Computed values of formation energy, maximum zone-centre phonon frequency without LO shift and minimum optical phonon frequency in crystals that contain indium

The table lists formation energy, maximum zone-centre phonon frequency without LO shift and minimum optical phonon frequency for 6 crystals that contain indium. All values were calculated with PET-OMat-S in UPET 0.3.1.

| crystal | formation energy (eV/atom) | max. phonon at Γ, no LO shift (cm⁻¹) | min. optical phonon at Γ (cm⁻¹) |
|---|---|---|---|
| BaTaInSi2 (Cmmm) | -0.0246 | 381 | -38.6 |
| AlIn3B2N6 (P31m) | -0.1089 | 1022 | -167.2 |
| Lu3InN4 (P4/mmm) | -1.3905 | 553 | 82.1 |
| GaIn2SbN4 (Cm) | 0.1590 | 585 | 49.3 |
| In2SnSe4 (I-4m2) | -0.3916 | 206 | -73.0 |
| YIn3Si2 (P6/mmm) | 0.1723 | 242 | -45.7 |

The highest minimum optical phonon frequency in the table is that of Lu3InN4, 82.1 cm⁻¹. The lowest is that of AlIn3B2N6, -167.2 cm⁻¹. The minimum optical phonon frequency does not follow the maximum zone-centre phonon frequency without LO shift in any clear way here.

The phonon table lists imaginary frequencies as negative numbers. Where such a value appears, the structure is not stable as given.